Using CP2K, PBEsol calculations were carried out for 10 point defects in crystals that contain nitrogen. The table holds their calculated maximum atomic spin moment and gap between filled and empty levels. The crystal structures had been relaxed with PBE before these calculations.

```
crystal      crystal structure                            defect  max. spin moment of an atom (μB)  gap between filled and empty levels (eV)
TaNbAl2N4O2                 P1                           12.5% C                             0.730                                     0.914
YAl2InN4                 P-42m       Y vacancy, cell of 31 atoms                             0.649                                     0.273
Si5GeN8                    I-4         O-doped, cell of 28 atoms                             0.699                                     0.230
Si3N4                     P31c        Fe-doped, cell of 28 atoms                             3.250                                     0.151
GaIn3N4                  P-43m      Ga vacancy, cell of 31 atoms                             0.665                                     0.109
Ge3Sn3N8                   P-6      Sn vacancy, cell of 27 atoms                             0.887                                     0.017
Al5GaN6                     Cm  H interstitial, cell of 37 atoms                             0.591                                     0.000
AlGaIn2N4                   Pm  N interstitial, cell of 33 atoms                             0.464                                     0.000
Ge3N4                    I-43d       N vacancy, cell of 27 atoms                             0.193                                     0.000
Si3Ge3N8                    C2        Al-doped, cell of 28 atoms                             0.116                                     0.000
```

Crystals with a larger gap between filled and empty levels mostly had a larger maximum atomic spin moment as well. An exception appeared between the Y vacancy in YAl2InN4 and the Sn vacancy in Ge3Sn3N8. The gap between filled and empty levels was 0.273 eV for the Y vacancy in YAl2InN4 and 0.017 eV for the Sn vacancy in Ge3Sn3N8, but the maximum atomic spin moment was 0.649 μB and 0.887 μB, so the maximum atomic spin moment of the Y vacancy in YAl2InN4 was smaller.